This table collects calculated values of minimum direct gap and surface energy for 15 films with (11-20) faces. The calculations used PBE as implemented in GPAW.

```
crystal,crystal structure,film,minimum direct gap (eV),surface energy (J/m²)
CuAgCl2(11-20),P3m1,5.9 Å,1.5,-0.011
NaCaLaI6(11-20),P312,4.0 Å,2.3,0.161
CdHgTeS(11-20),R3m,6.7 Å,1.2,0.173
Zn2CdTe3(11-20),P3m1,8.9 Å,1.6,0.202
ZnS(11-20),wurtzite,3.8 Å,3.1,0.297
GaCuAsBr(11-20),R3m,6.1 Å,1.1,0.309
BaCaF4(11-20),R-3m,8.4 Å,5.5,0.322
Mg2GeSe3(11-20),P-3m1,7.9 Å,1.2,0.388
ZnSiAsP(11-20),R3m,3.9 Å,0.6,0.389
Al2PN(11-20),R3m,3.4 Å,2.8,0.402
Al2GaSb2As(11-20),P3m1,8.6 Å,1.2,0.498
ScAgS2(11-20),R3m,5.6 Å,1.7,0.516
CaCd2P2(11-20),P-3m1,8.6 Å,0.7,0.708
LiTaO3(11-20),R3c,7.8 Å,2.9,1.361
ZnSiN2(11-20),R-3m,8.5 Å,1.2,1.451
```

No clear trend links the minimum direct gap to the surface energy here.